The table below lists band gap and formation energy for 9 crystals of space group C2/m that contain oxygen, calculated with PBEsol in GPAW 26.7.0.

```json
[
  {"crystal": "ZrHfO4", "band gap (eV)": 3.4, "formation energy (eV/atom)": -3.51},
  {"crystal": "HfNb3O8", "band gap (eV)": 0.0, "formation energy (eV/atom)": -2.79},
  {"crystal": "HfGeO4", "band gap (eV)": 3.5, "formation energy (eV/atom)": -2.53},
  {"crystal": "NbMo3O8", "band gap (eV)": 0.0, "formation energy (eV/atom)": -2.13},
  {"crystal": "Sr2RuSnO6", "band gap (eV)": 0.0, "formation energy (eV/atom)": -2.05},
  {"crystal": "WPb2O5", "band gap (eV)": 2.8, "formation energy (eV/atom)": -1.72},
  {"crystal": "WSn2O5", "band gap (eV)": 2.0, "formation energy (eV/atom)": -1.71},
  {"crystal": "ZnFeO2", "band gap (eV)": 0.0, "formation energy (eV/atom)": -1.04},
  {"crystal": "Tl2TeO3", "band gap (eV)": 2.1, "formation energy (eV/atom)": -0.86}
]
```

Knowing the formation energy of a crystal here says little about its band gap.